### Results for crystals of two elements: density and volume per atom

Here we collect 8 crystals of two elements and their density and volume per atom. Every value was calculated with PBE, using VASP.

| crystal | structure | density (g/cm³) | volume per atom (Å³) |
|---|---|---|---|
| In3F | Cu3Au type | 6.4 | 23.5 |
| In3Sb | I4/mmm | 6.9 | 28.1 |
| OsH3 | Cu3Au type | 13.7 | 5.8 |
| Si2Sb | Cccm | 3.2 | 30.8 |
| CsV | Fd-3m | 3.9 | 39.5 |
| Al7Cu | P-43m | 2.0 | 25.7 |
| AlH5 | Cmmm | 1.0 | 8.8 |
| Na3Sb2 | R-3m | 3.5 | 29.3 |

There is no clear pattern linking the density to the volume per atom in this table. For reference, density equals mean atomic mass over volume per atom. If the mass is in u and the volume in Å³, a factor of 1.6605 converts the result to g/cm³.

Measured volumes are usually slightly smaller than those from PBE, so the calculated densities are slightly too low.